Longitudinal speed of sound, bulk modulus and shear modulus of crystals that contain hafnium

Calculated values of longitudinal speed of sound, bulk modulus and shear modulus are reported here for 17 crystals that contain hafnium. They were obtained with UPET at the PET-MAD-S 1.6 level.

```
crystal      structure  longitudinal speed of sound (km/s)  bulk modulus (GPa)  shear modulus (GPa)
HfTiSe4           Imma                                 3.6                  44                   29
Zr2Hf2PC3         R-3m                                 6.5                 190                  137
Zr2HfTiSi4          Pm                                 6.3                 134                   91
Hf3TiN4           Cmmm                                 5.9                 230                  137
Sr2HfSe4        I4/mmm                                 4.0                  53                   26
HfTi2CN2          Imm2                                 7.5                 244                  161
Zr3Hf2SiCN3       Imm2                                 6.4                 192                  127
HfTi2N3           Immm                                 7.1                 237                  141
Hf2SiSn         P2_1/m                                 4.3                 115                   61
Zr3HfO8           C222                                 6.2                 176                   29
ZrHfN2        P6_3/mmc                                 6.4                 217                  158
ZrHf4N5         I4/mmm                                 5.7                 225                  132
Hf3Ti2MoN6       P-62m                                 6.9                 249                  194
ZrHf3Si2N2          Pm                                 5.2                 147                   87
Hf2TiNbN4         Imma                                 6.1                 235                  113
HfW2MoN4         P-3m1                                 6.4                 312                  189
Zr5HfCN5            Cm                                 7.0                 209                  142
```

The longitudinal speed of sound and the shear modulus are positively correlated in this set, in that a higher longitudinal speed of sound usually goes together with a higher shear modulus. The trend does not hold for HfTi2N3 and HfW2MoN4. The longitudinal speed of sound is higher for HfTi2N3 (7.1 km/s) than for HfW2MoN4 (6.4 km/s), but the shear modulus of HfTi2N3, 141 GPa, is lower than the 189 GPa of HfW2MoN4. Across the table, the longitudinal speed of sound is highest for HfTi2CN2 (7.5 km/s) and lowest for HfTiSe4 (3.6 km/s).

These results do not establish that every crystal considered can be produced, and a number of them remain purely hypothetical.